## Computed elastic constant C12, elastic constant C44 and mean nearest-neighbour distance for crystals of space group P3m1

For 13 crystals of space group P3m1, the elastic constant C12, elastic constant C44 and mean nearest-neighbour distance were calculated with SevenNet-l3i5 using SevenNet 0.13.0, and the results are given in the following table. Unlike the other columns, the mean atomic mass was taken from the formula rather than calculated.

```
crystal     C12 (GPa)  mean atomic mass (u)  C44 (GPa)  mean nearest-neighbour distance (Å)
MgBe3O4        106.67                  14.4      38.77                               1.6586
NbVSi3C5       123.00                  28.8      43.89                               1.9278
Al3CoCu         97.95                  40.7      47.10                               2.4229
LaYSc2O6       140.85                  41.4      57.17                               2.1894
TiNb2CN2       169.05                  45.6     143.84                               2.1782
ZnCd2CuO4       95.18                  52.2      13.96                               2.0484
Cu2BrCl         42.19                  60.6       8.97                               2.3615
MgCd2SeS2       37.91                  65.4      13.87                               2.5581
Al3NiPt        124.09                  66.9      42.91                               2.5028
Ga2InAs2N       55.92                  69.7      15.26                               2.2588
Mg2Hg2SeS3      41.31                  78.1      13.82                               2.5448
CoCuAgIr       174.76                 105.6      43.18                               2.6309
Hg4TeSe3        35.08                 145.9       9.59                               2.7360
```

No crystal in the table exceeded CoCuAgIr in elastic constant C12 (174.76 GPa), and none fell below Hg4TeSe3 (35.08 GPa). The elastic constant C44 and the elastic constant C12 generally rose together: a higher elastic constant C44 mostly went with a higher elastic constant C12. Compared with Al3NiPt, Al3CoCu had a higher elastic constant C44, 47.10 GPa against 42.91 GPa, and yet a lower elastic constant C12, 97.95 GPa against 124.09 GPa, contrary to the tendency. Averaged over the 3 crystals that contain selenium, the elastic constant C12 was 38.10 GPa, and over the remaining ones 112.97 GPa. For ZnCd2CuO4 and MgCd2SeS2, the elastic constant C44 was close (13.96 GPa and 13.87 GPa), whereas the elastic constant C12 was not: 95.18 GPa for ZnCd2CuO4 and 37.91 GPa for MgCd2SeS2.